The table below lists the maximum shift of a host atom, maximum gap near the Fermi level and outward shift of the neighbours of 13 point defects in crystals that contain silicon, all calculated with PBEsol in VASP.

| crystal | crystal structure | defect | max. shift of a host atom (Å) | max. gap near the Fermi level (eV) | mean outward shift of neighbours (Å) |
|---|---|---|---|---|---|
| SiC | P3m1 | C vacancy (site 4 of 5), cell of 39 atoms | 0.070 | 0.546 | 0.003 |
| Si2GeSnO8 | Pmmm | Ge-on-Si antisite (site 2 of 2), cell of 36 atoms | 0.093 | 2.154 | 0.072 |
| Mg2SiGeO6 | Cm | O vacancy (site 6 of 6), cell of 29 atoms | 0.166 | 2.121 | -0.163 |
| Si2GeN4 | Cc | N vacancy (site 4 of 4), cell of 27 atoms | 0.166 | 1.218 | -0.037 |
| Si3Ge3N8 | Cc | N vacancy (site 2 of 8), cell of 27 atoms | 0.177 | 0.991 | -0.114 |
| HfSi5N8 | I-4 | N vacancy (next to 3 Si), cell of 27 atoms | 0.186 | 1.219 | -0.011 |
| HfSi4GeN8 | I-4 | Ge-on-Si antisite, cell of 28 atoms | 0.189 | 2.394 | 0.094 |
| OsSi | P2_13 | Os vacancy, cell of 31 atoms | 0.198 | 0.324 | -0.183 |
| Li2SiO3 | Cmc2_1 | O vacancy (4-fold site), cell of 35 atoms | 0.265 | 3.928 | -0.196 |
| Si2GeSn3N8 | Pm | N vacancy (site 8 of 8), cell of 27 atoms | 0.267 | 0.676 | -0.158 |
| Ba3Si6N4O9 | P3 | O vacancy (site 1 of 3), cell of 43 atoms | 0.340 | 4.287 | -0.196 |
| SiGeSn2O8 | I-4 | Si-on-Sn antisite (4-fold site), cell of 24 atoms | 0.362 | 1.276 | -0.266 |
| SiGe3O8 | C2 | O vacancy (site 4 of 4), cell of 23 atoms | 0.525 | 3.913 | -0.293 |

Of all the entries, the O vacancy in SiGe3O8 reaches the largest maximum shift of a host atom and the C vacancy in SiC the smallest maximum shift of a host atom, at 0.525 Å and 0.070 Å respectively. On the whole, a larger outward shift of the neighbours goes with a smaller maximum shift of a host atom in this table. Against this trend, the Ge-on-Si antisite in HfSi4GeN8 has a larger outward shift of the neighbours than the O vacancy in Mg2SiGeO6 (0.094 Å and -0.163 Å), but a maximum shift of a host atom that is larger, 0.189 Å as opposed to 0.166 Å. Another counterexample is provided by the N vacancy in Si2GeSn3N8 and the Os vacancy in OsSi. With -0.158 Å, the N vacancy in Si2GeSn3N8 has a larger outward shift of the neighbours than the Os vacancy in OsSi, which has -0.183 Å, but the maximum shift of a host atom of the N vacancy in Si2GeSn3N8, 0.267 Å, is larger than that of the Os vacancy in OsSi, 0.198 Å. The 6 crystals that contain oxygen have a mean maximum shift of a host atom of 0.292 Å, the others one of 0.179 Å.